Calculated volume per atom and density of crystals of four elements

Using rSCAN in VASP 6.6.1, we obtained the volume per atom and density of 8 crystals of four elements. The table shows them. Mean atomic masses are taken from the formula alone.

| crystal | structure | volume per atom (Å³) | mean atomic mass (u) | density (g/cm³) |
|---|---|---|---|---|
| CuPtIrRu | P4mm | 13.73 | 137.98 | 16.69 |
| CuAu2Pd3Sn6 | P-3m1 | 20.61 | 124.08 | 10.00 |
| AlCuIrRu | P4mm | 13.10 | 95.95 | 12.16 |
| Al4AgPtRu2 | R-3m | 13.99 | 76.63 | 9.10 |
| LaYBe3As4 | P-6m2 | 23.04 | 61.62 | 4.44 |
| BaSrZr2O6 | Imm2 | 14.36 | 50.34 | 5.82 |
| Mg2Zn2SeS3 | Amm2 | 21.80 | 44.32 | 3.38 |
| BaCaMg4P4 | P2/m | 23.33 | 39.85 | 2.84 |

Density and volume per atom mostly run in opposite directions. A higher density usually comes with a smaller volume per atom. An exception is CuPtIrRu. Its density of 16.69 g/cm³ is higher than the 12.16 g/cm³ of AlCuIrRu. Its volume per atom of 13.73 Å³ is larger than the 13.10 Å³ of AlCuIrRu. Density is mean atomic mass over volume per atom. For CuPtIrRu, the volume per atom is larger than for AlCuIrRu, but the mean atomic mass is also larger, 137.98 u against 95.95 u. The mass wins, and CuPtIrRu is denser. The mean volume per atom is 13.61 Å³ among the 3 crystals that contain ruthenium and 20.63 Å³ among the remaining ones.